# Crystals that contain tantalum: mean nearest-neighbour distance, formation energy and density

We calculated mean nearest-neighbour distance, formation energy and density for 7 crystals that contain tantalum. The method was LDA. The program was VASP. The results are listed below. The column of mean atomic mass comes from the chemical formula alone.

```
crystal    structure  mean nearest-neighbour distance (Å)  mean atomic mass (u)  formation energy (eV/atom)  density (g/cm³)
BaTaNb2O6       Amm2                               2.0598                 60.01                      -2.680              7.9
TaVC2           R-3m                               2.1180                 63.98                      -0.561             10.9
K2TaNbO6        P4mm                               2.1348                 44.80                      -2.944              5.9
TaVSe5            Pm                               2.3828                 89.54                      -0.349              6.1
TaNb3Co12       R-3m                               2.5136                 72.93                      -0.294             10.8
Ti3TaSe8       P-3m1                               2.5297                 79.69                      -1.068              6.6
Ta3VSi4         Pmm2                               2.5703                 88.27                      -0.333              9.9
```

The mean nearest-neighbour distance ranges from 2.0598 Å for BaTaNb2O6 to 2.5703 Å for Ta3VSi4. The mean nearest-neighbour distances mostly follow the mean atomic masses. A crystal with a higher mean atomic mass usually has a larger mean nearest-neighbour distance. Compare TaVSe5 with Ti3TaSe8. The mean atomic mass of TaVSe5, 89.54 u, is higher than the 79.69 u of Ti3TaSe8. The mean nearest-neighbour distance of TaVSe5, 2.3828 Å, is smaller than the 2.5297 Å of Ti3TaSe8. This goes against the tendency.